**Calculated mean nearest-neighbour distances of crystals of four elements**

For this exercise I calculated the mean nearest-neighbour distances of 7 crystals of four elements with WC, running SIESTA, and collected the results in the table below. Only the mean atomic mass is not a calculated result here. The formula determines it.

| crystal | structure | mean atomic mass (u) | mean nearest-neighbour distance (Å) |
|---|---|---|---|
| Cs2AgAsBr6 | Fm-3m | 92.8 | 2.910 |
| TaNbH2O6 | R-3 | 37.2 | 1.562 |
| AlGa7As5N3 | Cm | 58.2 | 2.144 |
| Cs2AgSbI6 | P4/mmm | 125.7 | 3.168 |
| SnPbTeSe | P4/mmm | 133.1 | 3.116 |
| Ba2CoNiO5 | P4/mmm | 52.5 | 2.071 |
| Ga5InBi3As3 | P3m1 | 109.6 | 2.591 |

On the whole, mean nearest-neighbour distance rises with mean atomic mass in this table, though not in every case. Not every pair fits. The mean nearest-neighbour distance of SnPbTeSe is smaller than that of Cs2AgSbI6 (3.116 Å against 3.168 Å), although the mean atomic mass of SnPbTeSe is higher (133.1 u against 125.7 u).